I ran PBEsol calculations in VASP 6.6.1 for 11 point defects in crystals that contain strontium, and the table below gives the defect formation energy, maximum shift of a host atom and density of states near the Fermi level that came out of them.

| crystal | crystal structure | defect | defect formation energy (eV) | max. shift of a host atom (Å) | DOS within 0.4 eV of the Fermi level (states/eV per atom) |
|---|---|---|---|---|---|
| Sr5Si2Se | P4/mmm | Se-on-Si antisite, cell of 32 atoms | -3.46 | 0.4 | 0.54 |
| Sr2Sc2As2C | P-6m2 | C vacancy, cell of 27 atoms | -0.45 | 0.3 | 0.50 |
| SrAlSi | P-6m2 | Al-on-Si antisite, cell of 24 atoms | 0.69 | 0.0 | 0.39 |
| Sr11Al4In3 | Fm-3m | Sr vacancy (14-fold site), cell of 35 atoms | 1.12 | 0.2 | 0.73 |
| SrAl2Si2 | P-3m1 | Al-on-Si antisite, cell of 30 atoms | 1.30 | 0.1 | 0.22 |
| SrTiCuH6 | F-43m | Ti-on-Sr antisite, cell of 36 atoms | 1.33 | 0.3 | 0.32 |
| SrCd | CsCl type | Sr vacancy, cell of 31 atoms | 2.08 | 0.1 | 0.77 |
| SrTiSi2 | Pmc2_1 | Sr vacancy, cell of 31 atoms | 2.35 | 0.4 | 0.81 |
| SrHfSb2 | R-3m | Hf vacancy, cell of 27 atoms | 3.25 | 0.1 | 0.43 |
| SrPd2AsP | I4mm | Sr interstitial, cell of 26 atoms | 3.52 | 2.5 | 0.34 |
| SrLaCuO4 | I4mm | La vacancy, cell of 34 atoms | 10.23 | 0.3 | 0.31 |

Sorting the table by density of states near the Fermi level does not bring the defect formation energy into any recognisable order. The defects are all neutral, and their energies refer to atoms exchanged with the pure elements.